Crystals of space group R-3 compared by birefringence and elastic constant C33

Calculated with r2SCAN in the unnamed plane-wave code, the birefringence and elastic constant C33 of 12 crystals of space group R-3 are collected in the table below.

| crystal | birefringence, extraordinary less ordinary index | C33 (GPa) |
|---|---|---|
| Ca2ScBiO6 | 0.01 | 155.07 |
| NaNbO3 | -0.38 | 102.39 |
| ZnSnO3 | -0.07 | 228.68 |
| ZnGeO3 | -0.04 | 282.32 |
| MgGeO3 | -0.08 | 313.91 |
| MgTiO3 | -0.27 | 283.14 |
| Al3GaO6 | -0.07 | 351.93 |
| ScAl3O6 | -0.11 | 339.50 |
| LiNbO3 | -0.39 | 132.28 |
| Li2TaNbO6 | 0.09 | 301.00 |
| MgSnO3 | -0.09 | 247.03 |
| Al3InO6 | -0.10 | 328.48 |

The highest birefringence in the table belongs to Li2TaNbO6 (0.09), the lowest to LiNbO3 (-0.39). There is no evident trend linking birefringence to elastic constant C33 in the data below. For the 3 entries that contain niobium, the mean birefringence comes to -0.23. For the rest it is -0.09. ZnGeO3 and MgTiO3 have nearly the same elastic constant C33 (282.32 GPa and 283.14 GPa) but clearly different birefringences (-0.04 and -0.27).